## Crystals that contain manganese: formation energy, elastic constant C44, maximum zone-centre phonon frequency without LO shift and longitudinal speed of sound

The table below lists formation energy, elastic constant C44, maximum zone-centre phonon frequency without LO shift and longitudinal speed of sound for 11 crystals that contain manganese, calculated with PET-OMat-S in UPET 0.3.1.

| crystal | formation energy (eV/atom) | C44 (GPa) | max. phonon at Γ, no LO shift (cm⁻¹) | longitudinal speed of sound (km/s) |
|---|---|---|---|---|
| MnFe6PdPt2 (P4mm) | −0.061 | 98 | 267.99 | 4.8 |
| MnNiPt (P3m1) | −0.077 | 46 | 271.90 | 4.1 |
| MnFe2Co5Pt2 (P4mm) | −0.043 | 123 | 283.21 | 5.0 |
| MnPtAs (half-Heusler) | −0.290 | 35 | 190.51 | 3.9 |
| MgMnTe2 (R3m) | −0.493 | 10 | 243.90 | 3.6 |
| BaMnPb2 (I4/mmm) | −0.076 | 8 | 171.34 | 2.3 |
| MnCrSe2 (P-3m1) | −0.342 | 31 | 212.88 | 3.6 |
| Mn5Co4Pd (P4/mmm) | −0.071 | 103 | 301.60 | 5.9 |
| NbMnSb2 (P-3m1) | −0.039 | 104 | 214.09 | 4.5 |
| TiVMnCo (P4mm) | −0.301 | 69 | 348.29 | 6.4 |
| MnCo3 (Cu3Au type) | 0.043 | 206 | 266.16 | 5.7 |

The elastic constant C44 ranges from 8 GPa for BaMnPb2 to 206 GPa for MnCo3. The data show that a higher elastic constant C44 is usually found alongside a higher formation energy. One departure from this concerns BaMnPb2 and TiVMnCo. Although the formation energy of BaMnPb2 is higher, at −0.076 eV/atom against −0.301 eV/atom, its elastic constant C44 is lower, at 8 GPa against 69 GPa. Of the crystals listed, 4 contain cobalt. Their mean elastic constant C44 is 125 GPa, while that of the others is 47 GPa.